# A table of crystals of space group Pm and their volume per atom and density

VASP was used to compute the volume per atom and density of 6 crystals of space group Pm with PBE. The table collects the results.

```
crystal,volume per atom (Å³),density (g/cm³)
Ti4Ru2C3N3,10.1,6.47
Zr2Si3GeN8,13.0,4.13
MnZn2CdO4,13.7,5.48
Pt7IrSi8,15.2,12.16
Pd3PtSi2Ge2,15.9,9.32
Si4GeSn2C,21.6,4.18
```

- Knowing the volume per atom of a crystal in this table tells you little about its density.
- Density is mass per volume, and this holds atom by atom too. It is the mean atomic mass over the volume per atom. In u and Å³, multiplying by 1.6605 gives g/cm³.
- Si4GeSn2C has the largest volume per atom in the table, at 21.6 Å³. Ti4Ru2C3N3 has the smallest, at 10.1 Å³.